### Table of point defects in crystals that contain oxygen with their change in volume per atom and distance to the site's neighbours

For 10 point defects in crystals that contain oxygen, the table gives change in volume per atom and distance to the site's neighbours. Everything in it was computed with PET-OMat-S in UPET.

| crystal | crystal structure | defect | change in volume (%) | mean distance to neighbours (Å) |
|---|---|---|---|---|
| TiO2 | I4_1/amd | 5% N, +2.4% biaxial strain in the (001) plane | 0.44 | 1.9249 |
| Li6BrClO2 | P4/mmm | Ni-doped, cell of 30 atoms | 1.23 | 1.9953 |
| Ta2O5 | Cmmm | 10% Cl | 8.90 | 2.4521 |
| Ni2SiO4 | spinel | Bi-doped, cell of 28 atoms | 7.52 | 2.1050 |
| ZrSiO4 | I4_1/a | 3.12% N | 0.39 | 1.7391 |
| SnSiO4 | Cmmm | 12.5% N, +3% biaxial strain in the (010) plane | 0.68 | 2.0785 |
| MnAlO3 | P-1 | Sn-doped, cell of 30 atoms | 2.45 | 2.0735 |
| Si3GeO8 | Pmmm | 6.25% Cl | 6.66 | 2.1421 |
| AlGaO3 | C2/m | 25% Zn | 2.75 | 1.9336 |
| SrTiO3 | cubic perovskite | 25% V | -0.65 | 1.9585 |

The largest change in volume per atom here belongs to Ta2O5 with 10% Cl, at 8.90 %. The smallest change in volume per atom belongs to SrTiO3 with 25% V, at -0.65 %. Going up in change in volume per atom, the distance to the site's neighbours mostly goes up as well: a larger change in volume per atom tends to come with a larger distance to the site's neighbours. A case that breaks the pattern is AlGaO3 with 25% Zn. Its change in volume per atom is larger than that of SnSiO4 with 12.5% N (2.75 % vs. 0.68 %), and still its distance to the site's neighbours is smaller, 1.9336 Å against 2.0785 Å for SnSiO4 with 12.5% N. Likewise for TiO2 with 5% N and SrTiO3 with 25% V, the change in volume per atom is larger for TiO2 with 5% N (0.44 %, compared with -0.65 % for SrTiO3 with 25% V), and still the distance to the site's neighbours of TiO2 with 5% N is smaller (1.9249 Å, compared with 1.9585 Å).